Calculations with MACE-MPA-0, carried out in MACE, give the Poisson's ratio, volume per atom and longitudinal speed of sound of the 11 crystals that contain scandium listed below.

```json
[
  {"crystal": "Lu3ScS4", "structure": "Pm-3m", "Poisson's ratio": 0.30, "volume per atom (Å³)": 19.3, "longitudinal speed of sound (km/s)": 4.76},
  {"crystal": "LaScFeBiO6", "structure": "R3", "Poisson's ratio": 0.29, "volume per atom (Å³)": 13.4, "longitudinal speed of sound (km/s)": 5.17},
  {"crystal": "Sc2GaIn3Cu6O12", "structure": "P-31m", "Poisson's ratio": 0.36, "volume per atom (Å³)": 13.5, "longitudinal speed of sound (km/s)": 5.72},
  {"crystal": "LaY2ScO6", "structure": "R3", "Poisson's ratio": 0.30, "volume per atom (Å³)": 14.6, "longitudinal speed of sound (km/s)": 6.34},
  {"crystal": "ScBS3", "structure": "R-3c", "Poisson's ratio": 0.32, "volume per atom (Å³)": 19.3, "longitudinal speed of sound (km/s)": 6.65},
  {"crystal": "ScHfTaO6", "structure": "P4_2nm", "Poisson's ratio": 0.29, "volume per atom (Å³)": 12.4, "longitudinal speed of sound (km/s)": 6.66},
  {"crystal": "BaSc2ZrO6", "structure": "Pmc2_1", "Poisson's ratio": 0.31, "volume per atom (Å³)": 13.1, "longitudinal speed of sound (km/s)": 6.71},
  {"crystal": "YSc2In2N5", "structure": "R-3m", "Poisson's ratio": 0.25, "volume per atom (Å³)": 12.7, "longitudinal speed of sound (km/s)": 6.74},
  {"crystal": "YScAl2N4", "structure": "P1", "Poisson's ratio": 0.19, "volume per atom (Å³)": 11.4, "longitudinal speed of sound (km/s)": 7.27},
  {"crystal": "Sc2SiGeO7", "structure": "Cm", "Poisson's ratio": 0.32, "volume per atom (Å³)": 12.3, "longitudinal speed of sound (km/s)": 7.85},
  {"crystal": "YSc2Al2N5", "structure": "R3m", "Poisson's ratio": 0.25, "volume per atom (Å³)": 10.9, "longitudinal speed of sound (km/s)": 8.91}
]
```

In most cases, a crystal with a larger volume per atom has a lower longitudinal speed of sound. For ScBS3 and LaScFeBiO6 the tendency does not hold. With 19.3 Å³, the volume per atom of ScBS3 is larger than the 13.4 Å³ of LaScFeBiO6, yet its longitudinal speed of sound, 6.65 km/s, is higher than 5.17 km/s. A mean volume per atom of 11.7 Å³ is found for the 3 crystals that contain nitrogen, compared with 14.7 Å³ for the others.